This table lists the density, volume per atom and Fermi velocity of 11 crystals that contain indium. All values were calculated with PBE+D3(BJ) in CP2K.

| crystal | structure | density (g/cm³) | volume per atom (Å³) | mean Fermi velocity (×10⁵ m/s) |
|---|---|---|---|---|
| NaIn | R-3m | 4.3 | 26.4 | 9.3 |
| InP | WC type | 5.7 | 21.3 | 8.3 |
| InBSb2 | P3m1 | 6.0 | 25.7 | 5.0 |
| ZnInAs | half-Heusler | 6.0 | 23.5 | 8.2 |
| InCuO2 | P3m1 | 6.2 | 14.1 | 1.8 |
| InSn | NiAs type | 6.7 | 29.1 | 10.3 |
| InAuSb2 | P3m1 | 7.3 | 31.8 | 6.4 |
| InCd2 | I4/mmm | 8.0 | 23.6 | 12.2 |
| InPb2 | I4/mmm | 9.8 | 29.9 | 12.3 |
| InAg3 | Cu3Au type | 10.1 | 18.0 | 12.2 |
| InAu | R-3m | 11.8 | 22.0 | 12.8 |

- Start with the extremes. InAu has the highest Fermi velocity in the table, at 12.8 ×10⁵ m/s. InCuO2 has the lowest, at 1.8 ×10⁵ m/s.
- There is a trend here. As the Fermi velocity goes up, the density tends to go up too. Expect some exceptions.
- Here is a case that breaks the rule. NaIn has a Fermi velocity of 9.3 ×10⁵ m/s, InCuO2 one of 1.8 ×10⁵ m/s. So the Fermi velocity is higher for NaIn. Its density is 4.3 g/cm³, though, and that is lower than 6.2 g/cm³ for InCuO2.
- Look also at InP and InAuSb2. Here InP has the higher Fermi velocity of the two, with 8.3 ×10⁵ m/s against 6.4 ×10⁵ m/s. Still, its density of 5.7 g/cm³ is lower than the 7.3 g/cm³ found for InAuSb2.